Table of shear modulus, formation energy and bulk modulus for crystals of space group Fmm2

For 9 crystals of space group Fmm2, the table gives the shear modulus, formation energy and bulk modulus as calculated with PET-MAD-S 1.6 in UPET 0.3.1. No calculation is needed for the mean atomic mass, which follows from the formula.

```
crystal     shear modulus (GPa)  formation energy (eV/atom)  bulk modulus (GPa)  mean atomic mass (u)
ZrHfIn3Au3                 32.0                     -0.3472                 104                   151
Pb2SeS3                    23.7                     -0.4114                  50                    98
InRh2Ge3                   45.3                     -0.2630                 127                    90
Cu12Sn3Sb                  36.5                      0.0461                 108                    78
TaWMoSi6                  159.8                     -0.3690                 179                    70
NbWMoSi6                  157.9                     -0.3968                 180                    60
TaNb7N8                   201.5                     -1.3686                 264                    59
VWMoSi6                   170.7                     -0.3959                 191                    55
Sc6GaInN8                  70.7                     -1.6165                 158                    35
```

At the extremes of bulk modulus stand TaNb7N8 with 264 GPa and Pb2SeS3 with 50 GPa. On the whole, the shear modulus rises with the bulk modulus, though not in every case. A counterexample is NbWMoSi6, whose bulk modulus of 180 GPa is higher than the 179 GPa of TaWMoSi6, while its shear modulus, 157.9 GPa, is lower than the 159.8 GPa found for TaWMoSi6. In the series VWMoSi6 191 GPa, NbWMoSi6 180 GPa, TaWMoSi6 179 GPa, one element descends its group and the bulk modulus declines steadily.